Here we look at 14 films that contain hafnium. For each one, r2SCAN calculations in the unnamed plane-wave code gave the density of states near the Fermi level, mean nearest-neighbour distance and work function shown in the table.

| crystal | crystal structure | film | DOS within 0.2 eV of the Fermi level (states/eV per atom) | mean nearest-neighbour distance (Å) | work function (eV) |
|---|---|---|---|---|---|
| HfCd(110) | – | 9 Å, Cd at the surface | 0.75 | 2.99 | 3.806 |
| Hf2Ge3Pb(100) | – | 8 Å, Pb at the surface | 0.54 | 2.74 | 4.262 |
| HfRh3(111) | Cu3Au type | 11.2 Å | 0.93 | 2.71 | 4.527 |
| Hf3Si2(101) | P4/mbm | 8.0 Å | 0.73 | 2.61 | 3.760 |
| Hf13Ta2Si10(101) | – | 8 Å, Ta at the surface | 0.65 | 2.59 | 4.017 |
| HfCr2(10-10) | P6_3/mmc | 8.6 Å | 1.04 | 2.49 | 3.642 |
| ZrHfCo4Si4(010) | C2/m | 7.4 Å | 0.91 | 2.32 | 4.558 |
| Y4HfN5(110) | I4/m | 16.0 Å | 0.23 | 2.29 | 1.891 |
| Zr2HfN3(10-10) | – | 8 Å, Hf at the surface | 0.35 | 2.22 | 3.867 |
| HfN(001) | rock salt | 9.1 Å | 0.44 | 2.20 | 2.187 |
| Hf3N2(11-20) | R-3m | 11.2 Å | 0.41 | 2.18 | 3.140 |
| HfTaNbC3(010) | Imm2 | 9.0 Å | 0.22 | 2.17 | 3.412 |
| Hf2TiCN2(010) | Imm2 | 4.5 Å | 0.46 | 2.16 | 2.412 |
| HfNb2VC4(11-20) | R3m | 7.9 Å | 0.38 | 2.09 | 3.650 |

The density of states near the Fermi level ranges from 0.22 states/eV per atom for HfTaNbC3(010) up to 1.04 states/eV per atom for HfCr2(10-10). In most cases a crystal with a larger mean nearest-neighbour distance than another also has a higher density of states near the Fermi level.

One pair that goes against it is Y4HfN5(110) (mean nearest-neighbour distance 2.29 Å, density of states near the Fermi level 0.23 states/eV per atom) and Hf2TiCN2(010) (mean nearest-neighbour distance 2.16 Å, density of states near the Fermi level 0.46 states/eV per atom). Y4HfN5(110) has the larger mean nearest-neighbour distance, yet its density of states near the Fermi level is lower. The 5 crystals that contain nitrogen have a mean density of states near the Fermi level of 0.38 states/eV per atom, the others one of 0.68 states/eV per atom. ZrHfCo4Si4(010) and Y4HfN5(110) have nearly the same mean nearest-neighbour distance (2.32 Å and 2.29 Å), but their density of states near the Fermi level differs clearly: 0.91 states/eV per atom against 0.23 states/eV per atom.